## Fermi velocity and density of states near the Fermi level across crystals with the Heusler structure

For 14 crystals with the Heusler structure I calculated the Fermi velocity and density of states near the Fermi level with SCAN, using VASP, and collected the results below. The crystal structures were relaxed with PBEsol beforehand. Mean atomic mass comes from the formula alone, not from the calculations.

| crystal | mean atomic mass (u) | mean Fermi velocity (×10⁵ m/s) | DOS within 0.2 eV of the Fermi level (states/eV per atom) |
|---|---|---|---|
| MnRu2Si | 71.29 | 3.366 | 0.53 |
| Ni2AuGe | 96.75 | 6.409 | 0.53 |
| ZnCo2Ge | 63.97 | 5.448 | 0.47 |
| CrAlFe2 | 47.67 | 1.647 | 0.62 |
| MnCo2Ge | 61.36 | 5.331 | 0.32 |
| GaCoCu2 | 63.94 | 2.763 | 0.95 |
| GaCu2Au | 98.45 | 12.429 | 0.26 |
| Ni2AuSn | 108.27 | 7.163 | 0.49 |
| Al2CoIr | 76.28 | 3.379 | 0.37 |
| Al2CoCu | 44.11 | 5.612 | 0.51 |
| MnNi2Si | 50.10 | 5.163 | 0.51 |
| Ni2AuPb | 130.39 | 6.267 | 0.57 |
| Co2NiGe | 62.30 | 3.320 | 0.73 |
| Eu2AuGe | 143.38 | 1.034 | 2.38 |

The highest density of states near the Fermi level belongs to Eu2AuGe (2.38 states/eV per atom), the lowest to GaCu2Au (0.26 states/eV per atom). There is a rough inverse trend. A higher Fermi velocity usually comes with a lower density of states near the Fermi level. This does not hold for Ni2AuGe and Al2CoIr, though: the Fermi velocity of Ni2AuGe is higher (6.409 ×10⁵ m/s compared with 3.379 ×10⁵ m/s), yet its density of states near the Fermi level is higher than that of Al2CoIr (0.53 states/eV per atom compared with 0.37 states/eV per atom). Going down the group in Ni2AuGe 0.53 states/eV per atom, Ni2AuSn 0.49 states/eV per atom, Ni2AuPb 0.57 states/eV per atom, the density of states near the Fermi level doesn't move in one direction all the way.